# Crystals of 5 elements, with calculated volume per atom and band gap

Listed here are 9 crystals of 5 elements together with their volume per atom and band gap. The values were computed with PBEsol in CP2K. The mean atomic mass requires no calculation of the kind described here. It is fixed by the formula.

```
crystal	structure	volume per atom (Å³)	mean atomic mass (u)	band gap (eV)
TiSn3Te3SeS4	Cm	26.933	83	0.0
LiCuHgPbTe4	I-4	32.479	124	0.0
Cr3Ag3Te3Se2S	Cm	22.252	88	0.0
BaNaTiBiO6	F-43m	13.643	51	0.4
SrCaTiPtO6	I-4	11.778	47	0.9
HfAlGaMoO8	Cm	12.333	42	1.7
KNaTaNbO6	F-43m	12.428	43	1.8
CsRb3Ag2Bi2F12	P-4m2	20.176	63	2.2
SrAlGaGe2O8	P3	15.225	35	3.1
```

The 3 crystals that contain tellurium have a mean band gap of 0.0 eV. The others have a mean of 1.7 eV. In general, the mean atomic mass is lower where the band gap is larger. Compared with SrCaTiPtO6, CsRb3Ag2Bi2F12 has a larger band gap, 2.2 eV against 0.9 eV. Its mean atomic mass, however, is higher: 63 u against 47 u.